Distance to the site's neighbours, gap between filled and empty levels, change in volume per atom and maximum atomic spin moment computed for point defects in crystals that contain silicon

The table lists distance to the site's neighbours, gap between filled and empty levels, change in volume per atom and maximum atomic spin moment for 6 point defects in crystals that contain silicon, calculated with PBEsol in Quantum ESPRESSO.

| crystal | crystal structure | defect | mean distance to neighbours (Å) | gap between filled and empty levels (eV) | change in volume (%) | max. spin moment of an atom (μB) |
|---|---|---|---|---|---|---|
| Si2GeO6 | C2 | 25% Al | 1.745 | 0.000 | 6.0 | 0.2 |
| Si3N4 | P31c | Sb-doped, cell of 28 atoms | 2.032 | 0.082 | 4.8 | 0.1 |
| Mg2SiO4 | spinel | 25% Ga | 1.858 | 0.000 | 3.0 | 0.1 |
| SiO2 | P3_121 | 5.56% N | 1.704 | 0.788 | 0.9 | 0.5 |
| Ge2SiN4 | I-42d | Ga-doped, cell of 28 atoms | 1.910 | 0.000 | 0.8 | 0.1 |
| Si3Ge3N8 | R-3m | 3.12% C | 1.932 | 0.137 | 0.5 | 0.3 |

A larger gap between filled and empty levels tends to go with a larger maximum atomic spin moment in this set. The trend breaks for Sb-doped Si3N4 and Si2GeO6 with 25% Al. Although the gap between filled and empty levels of Sb-doped Si3N4 is larger, at 0.082 eV against 0.000 eV, its maximum atomic spin moment of 0.1 μB is smaller than the 0.2 μB of Si2GeO6 with 25% Al.